# Calculated surface energy and mean nearest-neighbour distance of films with (100) faces

Listed here are surface energy and mean nearest-neighbour distance for 13 films with (100) faces. The values were obtained from calculations with PET-OMat-S+D3(BJ) in UPET 0.3.1.

| crystal | crystal structure | film | surface energy (J/m²) | mean nearest-neighbour distance (Å) |
|---|---|---|---|---|
| TaAs(100) | I4_1md | 6.9 Å | 2.876 | 2.57 |
| MgSiN2(100) | Pna2_1 | 5.3 Å | 2.156 | 1.75 |
| PbO2(100) | Pbcn | 10.1 Å | 1.317 | 2.15 |
| GaAlP2(100) | P-4m2 | 5.8 Å | 1.130 | 2.34 |
| HfTiO4(100) | Pmma | 5.8 Å | 1.108 | 1.92 |
| Al3Ga2As3P2(100) | Imm2 | 7.9 Å | 0.969 | 2.39 |
| AlInP2(100) | P-4m2 | 10.0 Å | 0.960 | 2.42 |
| Ba2CdAs2(100) | Cmc2_1 | 4.6 Å | 0.680 | 2.84 |
| Ag2S(100) | Cmcm | 7.0 Å | 0.677 | 2.45 |
| AlGa2SbAs2(100) | I-4m2 | 4.2 Å | 0.673 | 2.46 |
| GaIn2Sb3(100) | I-4m2 | 4.5 Å | 0.499 | 2.74 |
| TiBrCl(100) | P4/nmm | 9.2 Å | 0.292 | 2.59 |
| HgCdTe2(100) | Pmn2_1 | 9.2 Å | 0.274 | 2.80 |

Where the mean nearest-neighbour distance is larger, the surface energy is usually lower. One exception is given by TaAs(100) and HfTiO4(100), with values of mean nearest-neighbour distance of 2.57 Å and 1.92 Å and values of surface energy of 2.876 J/m² and 1.108 J/m². Here the crystal with the larger mean nearest-neighbour distance, TaAs(100), has the higher surface energy. Against the tendency as well, a surface energy of 0.680 J/m² is computed for Ba2CdAs2(100), which is higher than the 0.292 J/m² of TiBrCl(100), although the mean nearest-neighbour distance of Ba2CdAs2(100) (2.84 Å) is larger than that of TiBrCl(100) (2.59 Å). The surface energy is highest for TaAs(100) and lowest for HgCdTe2(100), with values of 2.876 J/m² and 0.274 J/m² respectively.